**Table of minimum direct gaps for crystals that contain nitrogen**

For 14 crystals that contain nitrogen we calculated the minimum direct gaps with revPBE, using GPAW 26.7.0, and the results are collected in the following table. Before these calculations, the structures were relaxed with a different method, PBEsol. We list the mean atomic mass for reference. It is worked out from the formula, not from the calculations.

| crystal | mean atomic mass (u) | minimum direct gap (eV) |
|---|---|---|
| Si4GeSnN8 (Pm) | 30 | 2.973 |
| YScAl2N4 (P4/mmm) | 30 | 0.524 |
| BN (wurtzite) | 12 | 8.351 |
| Ta3N5 (Cmcm) | 77 | 1.488 |
| YScGaN3 (Imm2) | 41 | 1.690 |
| NbZn2BiN4 (Pm) | 61 | 1.123 |
| Al2GaIn3N6 (Cm) | 46 | 0.831 |
| ScIn3N4 (Pm) | 56 | 0.806 |
| InAlN2 (R-3m) | 42 | 2.378 |
| Si2N2O (Cmc2_1) | 20 | 5.279 |
| Si3N4 (P31c) | 20 | 4.809 |
| ScGaN2 (P-4m2) | 36 | 2.906 |
| Si3N4 (I-43d) | 20 | 4.325 |
| TaGaPb2N4 (P4mm) | 90 | 0.813 |

The largest minimum direct gap belongs to BN (8.351 eV). The smallest minimum direct gap belongs to YScAl2N4 (0.524 eV). The minimum direct gap and the mean atomic mass mostly move in opposite directions here. The tendency does not hold everywhere. Compare Ta3N5 and YScAl2N4: the minimum direct gap is 1.488 eV for Ta3N5 and 0.524 eV for YScAl2N4, while the mean atomic mass is 77 u for Ta3N5 and 30 u for YScAl2N4, so the mean atomic mass of Ta3N5 is higher. ScIn3N4 and TaGaPb2N4 have nearly the same minimum direct gap (0.806 eV and 0.813 eV) but clearly different mean atomic masses: 56 u and 90 u.